## Computed longitudinal speed of sound, formation energy, elastic constant C11 and volume per atom for a set of crystals of space group P4/mmm

Below are 16 crystals of space group P4/mmm with their longitudinal speed of sound, formation energy, elastic constant C11 and volume per atom. Every value comes from a PET-OMAD-S calculation in UPET.

```
crystal,longitudinal speed of sound (km/s),formation energy (eV/atom),C11 (GPa),volume per atom (Å³)
Ta5W4Mo,4.189,-0.0942,310,16.480
MgHgS2,4.391,-0.7453,125,19.025
Zn2AsH,4.460,0.1225,123,13.839
AuPt,3.586,0.0731,285,15.879
Rb2PtCl4,2.414,-1.3817,23,31.645
Ca6AsPCl6,5.630,-2.0581,102,25.811
TaNbC2,6.527,-0.6614,471,10.981
TaAlRu2,5.808,-0.6598,407,14.341
NbAlRh2,5.934,-0.7652,338,14.251
LuYMg6,4.262,-0.0243,57,24.326
ZrTiC2,8.381,-0.8341,416,11.410
RbKH2,3.551,-0.1935,27,24.166
Ti2GaCu,5.166,-0.2931,141,14.441
Ga2TeS,4.101,-0.2530,101,21.261
VPd,6.159,-0.2192,412,13.597
Ge4Se3S,4.369,-0.2438,106,20.899
```

Crystals with a higher elastic constant C11 mostly have a higher longitudinal speed of sound as well. The tendency does not hold for Ta5W4Mo and Ca6AsPCl6. The elastic constant C11 of Ta5W4Mo is higher (310 GPa against 102 GPa), but its longitudinal speed of sound is lower (4.189 km/s against 5.630 km/s).